### Calculated defect formation energy and maximum gap near the Fermi level of point defects in crystals that contain tellurium

The table lists the defect formation energy and maximum gap near the Fermi level of 10 point defects in crystals that contain tellurium, calculated with PBEsol in VASP.

```
crystal	crystal structure	defect	defect formation energy (eV)	max. gap near the Fermi level (eV)
CdTe	I-4m2	Te vacancy, +0.75% biaxial strain in the (001) plane, cell of 31 atoms	2.5	1.09
Mg4TeSe3	Cm	Mg vacancy (site 2 of 4), cell of 31 atoms	3.8	0.94
ScGeBiTe4	–	Ge-on-Te antisite (next to 3 Bi and 3 Ge), sheet, cell of 28 atoms	1.7	0.78
MgZn3TeS3	P3m1	Te vacancy, cell of 31 atoms	2.2	0.75
ZnCd2Te3	I-4m2	Zn-on-Cd antisite, cell of 30 atoms	0.0	0.74
Cd2TeSe	C222	Cd-on-Te antisite, −3.6% biaxial strain in the (110) plane, cell of 32 atoms	2.3	0.58
GaInTeSe	–	Se-on-Te antisite, sheet, cell of 36 atoms	-0.7	0.56
Zn5Te2Se2S	R3m	Se-on-Te antisite (site 1 of 2), cell of 30 atoms	-0.7	0.41
Sb2TeSeS	–	Te vacancy (3-fold site), sheet, cell of 19 atoms	1.1	0.39
GeSb2Te4	–	Te-on-Ge antisite, sheet, cell of 28 atoms	0.7	0.26
```

The maximum gap near the Fermi level is largest for the Te vacancy in CdTe, with 1.09 eV, and smallest for the Te-on-Ge antisite in GeSb2Te4, with 0.26 eV. A higher defect formation energy tends to go with a larger maximum gap near the Fermi level, although not in every case. Take the Te-on-Ge antisite in GeSb2Te4 and the Se-on-Te antisite in GaInTeSe. The defect formation energy of the Te-on-Ge antisite in GeSb2Te4 is higher, 0.7 eV against −0.7 eV, but its maximum gap near the Fermi level, 0.26 eV, is smaller than that of the Se-on-Te antisite in GaInTeSe, 0.56 eV. Another counterexample is the Cd-on-Te antisite in Cd2TeSe, whose defect formation energy is higher than that of the Ge-on-Te antisite in ScGeBiTe4 (2.3 eV against 1.7 eV), while its maximum gap near the Fermi level, at 0.58 eV, is smaller than the 0.78 eV of the Ge-on-Te antisite in ScGeBiTe4.